rev-vdW-DF2 calculations performed in CP2K provide the maximum zone-centre phonon frequency without LO shift and minimum optical phonon frequency of the 15 crystals that contain gallium collected here.

| crystal | structure | max. phonon at Γ, no LO shift (cm⁻¹) | min. optical phonon at Γ (cm⁻¹) |
|---|---|---|---|
| GaAu2 | I4/mmm | 125 | 84.0 |
| GaAuTe2 | I-42d | 180 | -32.7 |
| BaGa2 | P6/mmm | 188 | 77.5 |
| GaInSbAs | R3m | 209 | 38.0 |
| GaIn3Sb4 | Amm2 | 248 | -105.9 |
| Ga3AuAs2Se2 | P-4m2 | 275 | -104.8 |
| GaAuS2 | I-42d | 333 | -46.0 |
| Ga2InAsP2 | P3m1 | 336 | -107.9 |
| GaCuS2 | I-42d | 340 | 43.8 |
| Ga3AlAs4 | I-42m | 348 | 76.4 |
| Li2GaRh | F-43m | 436 | 180.5 |
| YGa2N3 | Immm | 580 | -257.6 |
| GaC | P6_3/mmc | 583 | -144.9 |
| ScGaN2 | R-3m | 626 | 132.2 |
| GaAlN2 | R-3m | 670 | 175.2 |

The maximum zone-centre phonon frequency without LO shift shows no systematic dependence on the minimum optical phonon frequency for these crystals. Li2GaRh and YGa2N3 mark the two ends of the minimum optical phonon frequency range, at 180.5 cm⁻¹ and -257.6 cm⁻¹ respectively.

A negative entry in the phonon frequency table denotes an imaginary frequency, and it follows that the structure is not stable in this form.